**Crystals that contain titanium: minimum direct gaps**

The table covers 21 crystals that contain titanium. Its columns give the minimum direct gaps, as calculated with LDA (VWN) in FLEUR. The crystal structures had been relaxed with PBEsol before these calculations. The mean atomic mass is not a calculated result. It follows from the chemical formula.

```json
[
  {"crystal": "TiC (zinc blende)", "mean atomic mass (u)": 30, "minimum direct gap (eV)": 0.335},
  {"crystal": "TiSiO4 (Cmmm)", "mean atomic mass (u)": 23, "minimum direct gap (eV)": 1.020},
  {"crystal": "TiZnBr6 (R-3)", "mean atomic mass (u)": 74, "minimum direct gap (eV)": 1.195},
  {"crystal": "Ti3GeO8 (Immm)", "mean atomic mass (u)": 29, "minimum direct gap (eV)": 1.300},
  {"crystal": "Ba2TiPbO6 (Fm-3m)", "mean atomic mass (u)": 63, "minimum direct gap (eV)": 1.548},
  {"crystal": "PbTiO3 (cubic perovskite)", "mean atomic mass (u)": 61, "minimum direct gap (eV)": 1.552},
  {"crystal": "ZrTiGe2O6 (Fm-3m)", "mean atomic mass (u)": 38, "minimum direct gap (eV)": 1.675},
  {"crystal": "TiPtGe (half-Heusler)", "mean atomic mass (u)": 105, "minimum direct gap (eV)": 1.781},
  {"crystal": "BaCaTi2O6 (Fm-3m)", "mean atomic mass (u)": 37, "minimum direct gap (eV)": 1.790},
  {"crystal": "TiO2 (P4_2/mnm)", "mean atomic mass (u)": 27, "minimum direct gap (eV)": 1.800},
  {"crystal": "ZrHf2TiO8 (C2/m)", "mean atomic mass (u)": 52, "minimum direct gap (eV)": 1.877},
  {"crystal": "Ba2HfTiO6 (P4/mmm)", "mean atomic mass (u)": 60, "minimum direct gap (eV)": 1.891},
  {"crystal": "Ba2ZrTiO6 (P4/mmm)", "mean atomic mass (u)": 51, "minimum direct gap (eV)": 1.955},
  {"crystal": "Ba2TiSnO6 (P4/mmm)", "mean atomic mass (u)": 54, "minimum direct gap (eV)": 2.027},
  {"crystal": "CaTi2PbO6 (P4/mmm)", "mean atomic mass (u)": 44, "minimum direct gap (eV)": 2.035},
  {"crystal": "SrTi2PbO6 (Pmm2)", "mean atomic mass (u)": 49, "minimum direct gap (eV)": 2.153},
  {"crystal": "PbTiO3 (I4/m)", "mean atomic mass (u)": 61, "minimum direct gap (eV)": 2.156},
  {"crystal": "SrTiO3 (P4mm)", "mean atomic mass (u)": 37, "minimum direct gap (eV)": 2.181},
  {"crystal": "TiO2 (P4_2/nmc)", "mean atomic mass (u)": 27, "minimum direct gap (eV)": 2.405},
  {"crystal": "ZrTiO4 (I-4m2)", "mean atomic mass (u)": 34, "minimum direct gap (eV)": 2.483},
  {"crystal": "MgTiB2O6 (R-3)", "mean atomic mass (u)": 19, "minimum direct gap (eV)": 2.932}
]
```

These crystals show no clear trend in the minimum direct gap with the mean atomic mass.